Here are 9 crystals that contain chromium with their degree of spin polarisation near the Fermi level, density of states near the Fermi level and maximum atomic spin moment. The values come from PBE calculations run in CP2K. These runs start from structures that rev-vdW-DF2 had already relaxed. Mean atomic mass comes from the formula alone, not from the calculations.

| crystal | degree of spin polarisation (%) | DOS within 0.2 eV of the Fermi level (states/eV per atom) | max. spin moment of an atom (μB) | mean atomic mass (u) |
|---|---|---|---|---|
| CrRuCl6 (R3) | 99 | 0.79 | 3.12 | 45.7 |
| MnCrCl6 (R3) | 100 | 0.67 | 3.88 | 40.0 |
| Cr2TeCl2O (Pmm2) | 92 | 0.55 | 4.04 | 53.1 |
| Cr2TeI2O (Pmm2) | 88 | 0.54 | 3.82 | 83.6 |
| CrSbS3 (P3m1) | 98 | 0.43 | 3.43 | 54.0 |
| CrPtS4 (P2/m) | 31 | 0.43 | 2.93 | 62.6 |
| Cr2PtTe4Se2 (P3m1) | 36 | 0.41 | 3.27 | 107.5 |
| CrPtTe4 (P2/m) | 13 | 0.37 | 3.36 | 126.2 |
| NbCrSe2S2 (P2/m) | 16 | 0.35 | 2.86 | 61.2 |

Crystals with a higher density of states near the Fermi level mostly have a higher degree of spin polarisation near the Fermi level as well, though not in every case. Cr2TeI2O and CrSbS3 go against this. Cr2TeI2O has the higher density of states near the Fermi level of the two (0.54 states/eV per atom against 0.43 states/eV per atom), yet its degree of spin polarisation near the Fermi level is lower: 88 % against 98 %. Mean degree of spin polarisation near the Fermi level: 27 % for the 3 crystals that contain platinum, 82 % for all others. The degree of spin polarisation near the Fermi level runs from 13 % for CrPtTe4 up to 100 % for MnCrCl6.